Crystals that contain sulfur: mean nearest-neighbour distance and density

Here we look at 7 crystals that contain sulfur. Their mean nearest-neighbour distance and density were calculated with MACE-MPA-0, using MACE, and are collected in the table. The mean atomic mass in the table is simply derived from the formula of each crystal.

| crystal | structure | mean nearest-neighbour distance (Å) | mean atomic mass (u) | density (g/cm³) |
|---|---|---|---|---|
| HgPb3Te2S2 | P4/mmm | 3.0665 | 143 | 7.655 |
| K2TlBi3S6 | C2/m | 2.9557 | 92 | 5.450 |
| Zr3HfS8 | P-43m | 2.5368 | 59 | 4.710 |
| Zr3HfS8 | R-3m | 2.5923 | 59 | 5.315 |
| Zn2BeSeS2 | P3m1 | 2.2540 | 47 | 4.043 |
| KLi4Ag3S4 | P-43m | 2.6338 | 43 | 3.600 |
| Na2SrGeS4 | I-42m | 2.4662 | 42 | 2.843 |

Looking down the mean nearest-neighbour distance column, the largest value belongs to HgPb3Te2S2 (3.0665 Å) and the smallest to Zn2BeSeS2 (2.2540 Å). As a rule, the mean nearest-neighbour distance and the density rise together here, although the rule need not hold for every pair. A case that runs against it is KLi4Ag3S4, whose mean nearest-neighbour distance of 2.6338 Å exceeds the 2.5368 Å of Zr3HfS8 (P-43m), while its density of 3.600 g/cm³ is lower than the value for Zr3HfS8 (P-43m), 4.710 g/cm³.